I computed the density, formation energy and mean nearest-neighbour distance of 7 crystals that contain calcium at the PET-OMat-S level with UPET 0.3.1, and the table below summarizes the values. The column with the mean atomic mass is determined by the formula of each crystal rather than by the calculations.

| crystal | density (g/cm³) | mean atomic mass (u) | formation energy (eV/atom) | mean nearest-neighbour distance (Å) |
|---|---|---|---|---|
| CaSiGe (R3m) | 3.32 | 46.9 | -0.418 | 2.70 |
| CaMgAsBr (Pmm2) | 2.73 | 54.8 | -1.078 | 2.71 |
| CaZn4Pd (Cmmm) | 6.34 | 68.0 | -0.417 | 2.71 |
| CaZrPt4 (F-43m) | 13.83 | 151.9 | -0.833 | 2.84 |
| CaY2TeSe3 (Pm) | 4.54 | 83.2 | -1.816 | 2.89 |
| Ca5Si3 (I4/mcm) | 2.19 | 35.6 | -0.490 | 2.93 |
| Ca3LaIn4 (I-4m2) | 5.05 | 89.8 | -0.501 | 3.30 |

In this set, the density is highest for CaZrPt4 and lowest for Ca5Si3. There is a general tendency for the density to be higher when the mean atomic mass is higher. This does not hold for CaMgAsBr and CaSiGe. Although the mean atomic mass of CaMgAsBr is higher (54.8 u compared with 46.9 u), its density of 2.73 g/cm³ is lower than the 3.32 g/cm³ of CaSiGe. Each atom of CaMgAsBr takes up more room than an atom of CaSiGe (33.4 Å³ against 23.5 Å³). That is why CaMgAsBr is the less dense crystal, despite its heavier atoms.